# Band gap, electron affinity and ionisation energy of films that contain tellurium

Below are calculated values of the band gap, electron affinity and ionisation energy for 11 films that contain tellurium, obtained with HSE06@PBE in GPAW. We took structures that had already been relaxed with LDA.

\begin{tabular}{lrrrrr}
\hline
crystal & crystal structure & film & band gap (eV) & electron affinity (eV) & ionisation energy (eV) \\
\hline
MgCdTe2(11-20) & P3m1 & 4.5 Å & 3.4 & 2.853 & 6.240 \\
ZnTe(11-20) & wurtzite & 6.4 Å & 2.7 & 3.266 & 5.916 \\
Zn2CdHg2Te5(010) & Cm & 6.6 Å & 2.0 & 3.404 & 5.450 \\
MgSnTeS(11-20) & R3m & 18.3 Å & 0.8 & 3.446 & 4.256 \\
Zr2TeSO2(100) & P2\_1 & 5.8 Å & 2.0 & 3.470 & 5.498 \\
CdTe(110) & zinc blende & 13.6 Å & 2.0 & 3.587 & 5.604 \\
GeSnTe2(010) & Cm & 4.3 Å & 0.8 & 3.663 & 4.478 \\
AgInTe2(110) & I-42d & 9.0 Å & 1.8 & 3.721 & 5.525 \\
AlAgTe2(110) & I-42d & 11.0 Å & 2.1 & 3.767 & 5.866 \\
Ge5Te4S(010) & Cm & 8.1 Å & 1.0 & 3.780 & 4.766 \\
ZnHg2Te3(010) & – & 13 Å, Te at the surface & 1.4 & 3.807 & 5.225 \\
\hline
\end{tabular}

As a rule, though not in every case, the crystals with a higher ionisation energy are also those with a larger band gap. A counterexample is AgInTe2(110), whose ionisation energy (5.525 eV) is higher than that of Zn2CdHg2Te5(010) (5.450 eV) but whose band gap (1.8 eV) is smaller than the value for Zn2CdHg2Te5(010) (2.0 eV). Taken as a group, the 3 crystals that contain cadmium average 2.5 eV in band gap, against 1.6 eV for all other entries.